Calculated elastic constant C44, effective hole mass and elastic constant C11 for 12 crystals that contain silver. Method: PBE. Code: unnamed code.

\begin{tabular}{lrrrr}
\hline
crystal & structure & C44 (GPa) & hole mass (mₑ) & C11 (GPa) \\
\hline
TaNbAg2O6 & P4/m & 56.5 & 0.815 & 246 \\
TaAgO3 & Fd-3m & 68.7 & 1.114 & 190 \\
LiInAg6O4 & R-3m & 4.6 & 0.619 & 68 \\
Ag3IBr2 & P-3m1 & 9.3 & 0.518 & 50 \\
AlGaAg2S4 & I-4 & 26.6 & 0.590 & 83 \\
CuAg3I4 & P-43m & 11.2 & 0.474 & 35 \\
AlGaAg2Te4 & I-4 & 22.6 & 0.160 & 57 \\
Ag4SO & P-43m & 1.0 & 0.534 & 59 \\
AgBiO2 & R-3m & 9.2 & 1.561 & 114 \\
Ag3SI & R3 & 7.7 & 1.256 & 61 \\
NbAg3Se4 & P-43m & 7.6 & 0.666 & 45 \\
TaAgS3 & R3c & 12.4 & 0.893 & 110 \\
\hline
\end{tabular}

AgBiO2 has the largest effective hole mass in the table, 1.561 mₑ. AlGaAg2Te4 has the smallest, 0.160 mₑ. Where the elastic constant C11 is higher, the effective hole mass is mostly larger as well. TaNbAg2O6 and Ag3SI go against this. Elastic constant C11: 246 GPa for TaNbAg2O6, 61 GPa for Ag3SI. Effective hole mass: 0.815 mₑ for TaNbAg2O6, 1.256 mₑ for Ag3SI. So TaNbAg2O6 has the higher elastic constant C11 but the smaller effective hole mass. Ag4SO also goes against the trend when compared with NbAg3Se4. Its elastic constant C11 is higher (59 GPa vs. 45 GPa). Yet its effective hole mass is smaller (0.534 mₑ vs. 0.666 mₑ).